# Values of mean nearest-neighbour distance and formation energy for crystals of space group P4/mmm

The following 8 crystals of space group P4/mmm are shown with mean nearest-neighbour distance and formation energy. The calculations used RPBE and were run in SIESTA. The mean atomic mass needs no calculation. The formula alone fixes it.

<table>
<tr><th>crystal</th><th>mean nearest-neighbour distance (Å)</th><th>mean atomic mass (u)</th><th>formation energy (eV/atom)</th></tr>
<tr><td>Fe2Ni9Pt</td><td>2.52</td><td>70</td><td>-0.09</td></tr>
<tr><td>BaGa4Ag3</td><td>2.88</td><td>92</td><td>-0.19</td></tr>
<tr><td>Co2NiRuSi8</td><td>2.35</td><td>42</td><td>-0.33</td></tr>
<tr><td>SnPbSO2</td><td>2.39</td><td>78</td><td>-0.72</td></tr>
<tr><td>HfNbN2</td><td>2.26</td><td>75</td><td>-1.36</td></tr>
<tr><td>ZrNbN2</td><td>2.27</td><td>53</td><td>-1.38</td></tr>
<tr><td>TiNbN2</td><td>2.19</td><td>42</td><td>-1.38</td></tr>
<tr><td>Sr2HfTiO6</td><td>2.17</td><td>50</td><td>-3.26</td></tr>
</table>

The formation energy is highest for Fe2Ni9Pt (-0.09 eV/atom) and lowest for Sr2HfTiO6 (-3.26 eV/atom). Where the formation energy is higher, the mean nearest-neighbour distance is mostly larger as well. Compare Fe2Ni9Pt and BaGa4Ag3. The formation energy is higher for Fe2Ni9Pt (-0.09 eV/atom) than for BaGa4Ag3 (-0.19 eV/atom). The mean nearest-neighbour distance is smaller for Fe2Ni9Pt (2.52 Å) than for BaGa4Ag3 (2.88 Å).